Defect formation energy and maximum gap near the Fermi level for a set of oxygen vacancies

This file holds defect formation energy and maximum gap near the Fermi level for 10 oxygen vacancies. The values come from PBE calculations run in CP2K 2026.2.

| crystal | crystal structure | defect | defect formation energy (eV) | max. gap near the Fermi level (eV) |
|---|---|---|---|---|
| LaTaO4 | P2_1/c | O vacancy (site 4 of 4), cell of 23 atoms | 6.4 | 2.89 |
| ScAl3O6 | R3 | O vacancy (site 2 of 2), cell of 39 atoms | 6.6 | 2.47 |
| BaZrO3 | Cmmm | O vacancy (site 2 of 2), +1.2% biaxial strain in the (110) plane, cell of 29 atoms | 6.5 | 2.43 |
| LuAl3O6 | Cm | O vacancy (site 3 of 6), cell of 29 atoms | 6.3 | 2.42 |
| Ta2O5 | Pbam | O vacancy (site 3 of 3), cell of 27 atoms | 6.3 | 2.08 |
| Zr2HfTiO8 | Pm | O vacancy (site 4 of 8), cell of 23 atoms | 4.5 | 1.87 |
| MgAl4CdO8 | F-43m | O vacancy (next to 3 Al and 1 Mg), cell of 27 atoms | 6.5 | 1.83 |
| Li2ZrTeO6 | R3 | O vacancy (3-fold site), cell of 39 atoms | 2.0 | 1.58 |
| TaNbO5 | P2_1/m | O vacancy (site 3 of 4), cell of 27 atoms | 5.7 | 1.41 |
| HfSn3O8 | P2/m | O vacancy (site 4 of 4), cell of 23 atoms | 3.9 | 0.92 |

The table shows a trend. Where the maximum gap near the Fermi level is larger, the defect formation energy is mostly higher. The O vacancy in LuAl3O6 is an exception. Its maximum gap near the Fermi level is larger than that of the O vacancy in MgAl4CdO8 (2.42 eV against 1.83 eV). Yet its defect formation energy is lower: 6.3 eV against 6.5 eV.

All defects carry no charge. Atoms are exchanged with the pure elements when computing the energies.